Crystals of space group I4/m that contain oxygen compared by band gaps

The table collects WC results from FLEUR for the band gaps of 7 crystals of space group I4/m that contain oxygen. All crystal structures are relaxed beforehand with PBEsol. We take the mean atomic mass from the formula, so it does not depend on the calculations. The results do not reveal which of these crystals can be produced. Several of them remain purely theoretical.

| crystal | band gap (eV) | mean atomic mass (u) |
|---|---|---|
| Sr2HfPbO6 | 2.39 | 65.69 |
| Ba2CaWO6 | 2.93 | 59.46 |
| Sr2HfSnO6 | 4.14 | 56.84 |
| Sr2HfRuO6 | 0.00 | 55.08 |
| Sr2TiPbO6 | 1.74 | 52.63 |
| Sr2NiTeO6 | 0.24 | 45.75 |
| Na4IrO4 | 0.00 | 38.69 |

The band gap mostly increases along with the mean atomic mass: a higher mean atomic mass usually comes with a larger band gap. Compared with Sr2HfSnO6, Sr2HfPbO6 has a higher mean atomic mass (65.69 u against 56.84 u) but a smaller band gap (2.39 eV against 4.14 eV), contrary to the trend.